The following data cover 7 films that contain zinc. Their minimum direct gap, surface energy and mean nearest-neighbour distance were calculated with PBE, using the unnamed code.

| crystal | crystal structure | film | minimum direct gap (eV) | surface energy (J/m²) | mean nearest-neighbour distance (Å) |
|---|---|---|---|---|---|
| Zn2Hg2TeSe2S(11-20) | R3m | 10.7 Å | 0.8 | 0.060 | 2.490 |
| MgZnSe2(11-20) | P3m1 | 10.4 Å | 2.2 | 0.322 | 2.475 |
| ZnCd3Se2S2(010) | Cm | 6.3 Å | 1.7 | 0.317 | 2.455 |
| Zn2Cd3S5(010) | Cm | 6.0 Å | 1.9 | 0.386 | 2.389 |
| ZnGeP2(110) | I-42d | 9.7 Å | 1.1 | 0.739 | 2.331 |
| ZnO(10-10) | wurtzite | 5.7 Å | 1.3 | 0.764 | 1.893 |
| ZnSiO3(100) | C2/m | 19.9 Å | 1.5 | 1.442 | 1.799 |

Crystals with a higher surface energy tend to have a smaller mean nearest-neighbour distance. MgZnSe2(11-20) is an exception: its surface energy is higher than that of ZnCd3Se2S2(010) (0.322 J/m² against 0.317 J/m²), yet its mean nearest-neighbour distance is larger (2.475 Å against 2.455 Å).

At 1.442 J/m², the surface energy of ZnSiO3(100) is the highest in the table. The surface energy of Zn2Hg2TeSe2S(11-20), at 0.060 J/m², is the lowest. Averaged over the 3 crystals that contain selenium, the surface energy is 0.233 J/m². For the others the mean is 0.833 J/m².